The table lists the formation energy and maximum atomic spin moment of 8 crystals that contain gallium, as calculated with PBE in VASP. The column of mean atomic mass requires no calculation, as it is determined by the formula.

```
crystal               formation energy (eV/atom)  mean atomic mass (u)  max. spin moment of an atom (μB)
ScGa8Ni4 (I4/mmm)                          -0.40                  64.4                              0.00
VGa2Ni9 (P4/mmm)                           -0.30                  59.9                              0.00
Ga2Ni2Cu9Sb (Amm2)                         -0.05                  67.9                              0.00
YGaFe (Pnma)                               -0.32                  71.5                              2.16
MnGaNi2Sn (Pnma)                           -0.17                  72.2                              3.18
Ga3Ni8Re4Ge (R-3m)                          0.15                  93.5                              0.01
GaNi2Ge3 (C222_1)                          -0.23                  67.5                              0.00
ZrMn6Ga2Sn4 (P6/mmm)                       -0.10                  79.6                              2.47
```

The table shows a tendency for the maximum atomic spin moment to be larger in crystals whose mean atomic mass is higher. An exception is found in Ga3Ni8Re4Ge and MnGaNi2Sn: although the mean atomic mass of Ga3Ni8Re4Ge is higher (93.5 u against 72.2 u), its maximum atomic spin moment is smaller than that of MnGaNi2Sn (0.01 μB against 3.18 μB).